## Results for crystals that contain cobalt: elastic constant C12, shear modulus and volume per atom

Listed below are 10 crystals that contain cobalt together with their elastic constant C12, shear modulus and volume per atom. These values were obtained from SevenNet-0 calculations in SevenNet. Not every crystal considered here is necessarily one that can be made. Calculations of this kind do not decide that, and some of the crystals exist only on paper.

\begin{tabular}{lrrrr}
\hline
crystal & structure & C12 (GPa) & shear modulus (GPa) & volume per atom (Å³) \\
\hline
KCo2SbAs & I4mm & 33.4 & 16 & 21.661 \\
CoNi2Pt2Si4 & P3m1 & 184.1 & 22 & 14.083 \\
ScHfCo4 & F-43m & 133.4 & 43 & 13.447 \\
Co2Cu4PdPt & P4mm & 89.7 & 45 & 12.575 \\
ZrCoRuSi2 & I-4m2 & 137.4 & 49 & 14.685 \\
CoNiCu & P3m1 & 146.5 & 50 & 11.281 \\
Hf2Co12P7 & P-6 & 184.7 & 58 & 11.586 \\
CoNiPd & P3m1 & 162.6 & 59 & 12.646 \\
ZrCoBC & P4/nmm & 212.2 & 68 & 10.818 \\
MnFe2Co & P3m1 & 143.5 & 86 & 10.733 \\
\hline
\end{tabular}

The data indicate that volume per atom and shear modulus tend to move in opposite directions. A larger volume per atom is mostly accompanied by a lower shear modulus. The tendency is not followed by ZrCoRuSi2 and ScHfCo4. Here ZrCoRuSi2 has the larger volume per atom, 14.685 Å³ compared with 13.447 Å³, while its shear modulus of 49 GPa is higher than the value of 43 GPa for ScHfCo4. Of the crystals in the table, KCo2SbAs has the largest volume per atom, at 21.661 Å³, and MnFe2Co has the smallest, at 10.733 Å³.